We calculate the density and mean nearest-neighbour distance of 8 crystals of three elements with MACE-MPA-0, using MACE 0.3.16, and collect the results in the table below.

<table>
<tr><th>crystal</th><th>density (g/cm³)</th><th>mean nearest-neighbour distance (Å)</th></tr>
<tr><td>LaNdCo10 (Pmmm)</td><td>8.357</td><td>2.5244</td></tr>
<tr><td>LuTiGe (P4/nmm)</td><td>8.274</td><td>2.8003</td></tr>
<tr><td>EuRu4P12 (Im-3)</td><td>5.791</td><td>2.3624</td></tr>
<tr><td>ZrZnO3 (I4/mcm)</td><td>5.218</td><td>2.1349</td></tr>
<tr><td>MgSnO2 (Pmn2_1)</td><td>4.748</td><td>2.0746</td></tr>
<tr><td>BaSiO3 (P2_12_12_1)</td><td>4.213</td><td>1.8381</td></tr>
<tr><td>ZnSn2S3 (P3m1)</td><td>3.643</td><td>2.5192</td></tr>
<tr><td>HfTiO4 (F-43m)</td><td>2.900</td><td>1.8477</td></tr>
</table>

The density is highest for LaNdCo10, at 8.357 g/cm³, and lowest for HfTiO4, at 2.900 g/cm³. As the mean nearest-neighbour distance rises, the density tends to rise too. Compare ZnSn2S3 and ZrZnO3: the mean nearest-neighbour distance is 2.5192 Å for ZnSn2S3 and 2.1349 Å for ZrZnO3, while the density is 3.643 g/cm³ and 5.218 g/cm³. So ZnSn2S3 has the larger mean nearest-neighbour distance but a lower density. The 4 crystals that contain oxygen have a mean density of 4.270 g/cm³. The others average 6.516 g/cm³. A similar mean nearest-neighbour distance does not guarantee a similar density: LaNdCo10 and ZnSn2S3 have 2.5244 Å and 2.5192 Å, but 8.357 g/cm³ and 3.643 g/cm³.